Films with (100) faces compared by electron affinity and minimum direct gap

The table below lists the electron affinity and minimum direct gap of 13 films with (100) faces, calculated with HSE03 in VASP. The starting point for these calculations was a set of structures already relaxed with PBE.

| crystal | crystal structure | film | electron affinity (eV) | minimum direct gap (eV) |
|---|---|---|---|---|
| In3Sb2As(100) | I-4m2 | 4.6 Å | 3.80 | 1.309 |
| SiGe(100) | Pmma | 9.9 Å, H-capped | 3.26 | 1.601 |
| SiGeO4(100) | Cmmm | 12.3 Å | 5.19 | 3.994 |
| TiO2(100) | Pbcn | 9.2 Å | 5.09 | 3.579 |
| Sc2GeTe2Se2(100) | Imm2 | 8.6 Å | 3.85 | 0.937 |
| ZrO2(100) | P4_2/nmc | 5.4 Å | 1.90 | 3.859 |
| SrSnN2(100) | P4/nmm | 8.0 Å | 3.30 | 0.971 |
| Pb3TeSe2(100) | Immm | 6.4 Å | 3.21 | 1.571 |
| Li3AgBrCl3(100) | I4mm | 5.2 Å | 2.75 | 4.844 |
| Ga2SbP(100) | Pmn2_1 | 8.3 Å | 3.67 | 2.036 |
| In3AsP2(100) | I-4m2 | 8.5 Å | 3.85 | 1.528 |
| NaBiS2(100) | Fdd2 | 8.1 Å | 2.95 | 2.441 |
| ZrTiO4(100) | I-4m2 | 7.8 Å | 3.47 | 4.488 |

Setting the electron affinity beside the minimum direct gap, we see no recognizable trend in the values of this table.